Calculated longitudinal speed of sound, Young's modulus and transverse speed of sound of crystals that contain nitrogen

The table below holds the longitudinal speed of sound, Young's modulus and transverse speed of sound of 8 crystals that contain nitrogen. All values were calculated with MACE-MPA-0 in MACE.

| crystal | structure | longitudinal speed of sound (km/s) | Young's modulus (GPa) | transverse speed of sound (km/s) |
|---|---|---|---|---|
| Ca6Sb2AsN | Fm-3m | 4.9 | 67 | 2.751 |
| NiSiN2 | P3m1 | 6.8 | 142 | 3.343 |
| Ge2SnN4 | I-42d | 6.5 | 174 | 3.347 |
| Th2CoN3 | Immm | 5.1 | 206 | 2.674 |
| Zr2Ti3N5 | C2/m | 8.2 | 322 | 4.545 |
| Ta3Nb4VC2N6 | Cm | 7.0 | 333 | 3.491 |
| TaNbN2 | C2 | 7.5 | 458 | 3.897 |
| WN | WC type | 6.9 | 563 | 3.585 |

On the whole, the transverse speed of sound rises with the Young's modulus, though not in every case. An exception is Th2CoN3: its Young's modulus is higher than that of NiSiN2 (206 GPa against 142 GPa), yet its transverse speed of sound is lower (2.674 km/s against 3.343 km/s). The comparison of WN with Zr2Ti3N5 runs counter to the tendency as well: a higher Young's modulus, 563 GPa as opposed to 322 GPa, goes with a transverse speed of sound that is lower, 3.585 km/s as opposed to 4.545 km/s. Of the crystals listed, WN has the highest Young's modulus, at 563 GPa, and Ca6Sb2AsN the lowest Young's modulus, at 67 GPa.